Computed mean nearest-neighbour distance and elastic constant C11 for crystals of space group R3m

Below are mean nearest-neighbour distance and elastic constant C11 for 18 crystals of space group R3m. All numbers come from our own PET-OMAD-S calculations in UPET.

| crystal | mean nearest-neighbour distance (Å) | C11 (GPa) |
|---|---|---|
| TaNb2WC4 | 2.19 | 481 |
| KNbO3 | 2.07 | 221 |
| Al4TeSeC2 | 2.11 | 165 |
| InAg3Au | 2.86 | 140 |
| InB4Sb5 | 2.34 | 137 |
| Al5As2P2N | 2.25 | 120 |
| Si5Sn2 | 2.43 | 110 |
| Al2Ga5Sb3As4 | 2.50 | 102 |
| Si5Ge2Sn3 | 2.46 | 94 |
| Zn4Te3Se | 2.56 | 89 |
| GaSbAsP | 2.47 | 78 |
| Hg2SeS | 2.57 | 78 |
| GePbSeS | 2.78 | 76 |
| Ca4In4Sb3As | 2.93 | 69 |
| ZnCd3HgTe5 | 2.76 | 64 |
| Li2Cu | 2.59 | 59 |
| MgCdTe2 | 2.80 | 57 |
| HgBiAs | 2.88 | 42 |

The table shows the mean nearest-neighbour distance mostly running against the elastic constant C11: higher elastic constant C11, smaller mean nearest-neighbour distance. Compare InAg3Au with GaSbAsP: the elastic constant C11 of InAg3Au is higher (140 GPa against 78 GPa), and still its mean nearest-neighbour distance is larger, at 2.86 Å against 2.47 Å.